Consider 9 films with (0001) faces. For each of them, work function and surface energy were calculated with PBEsol, using ABINIT 10.8.3, and the results are collected in the table.

| crystal | crystal structure | film | work function (eV) | surface energy (J/m²) |
|---|---|---|---|---|
| Rh(0001) | hcp | 6.5 Å | 5.42 | 2.45 |
| IrRu2(0001) | CdI2 type | 19.7 Å | 5.29 | 3.21 |
| Ag(0001) | R-3m | 14.0 Å | 4.55 | 1.00 |
| Pt2Si3(0001) | P6_3/mmc | 6.0 Å | 4.23 | 1.35 |
| MgAl2(0001) | CdI2 type | 14.3 Å | 4.16 | 1.05 |
| Te(0001) | P3_221 | 4.0 Å | 4.14 | 0.64 |
| Cd(0001) | hcp | 10.6 Å | 3.97 | 0.35 |
| Sc(0001) | hcp | 7.6 Å | 3.52 | 1.37 |
| Li(0001) | R-3m | 7.4 Å | 3.44 | 0.54 |

Work function and surface energy tend to move together here, a larger work function mostly coming with a higher surface energy. Against the tendency, Ag(0001) combines a larger work function than Sc(0001) (4.55 eV against 3.52 eV) with a surface energy that is lower (1.00 J/m² against 1.37 J/m²). Of all entries, IrRu2(0001) shows the highest surface energy (3.21 J/m²), while Cd(0001) shows the lowest (0.35 J/m²).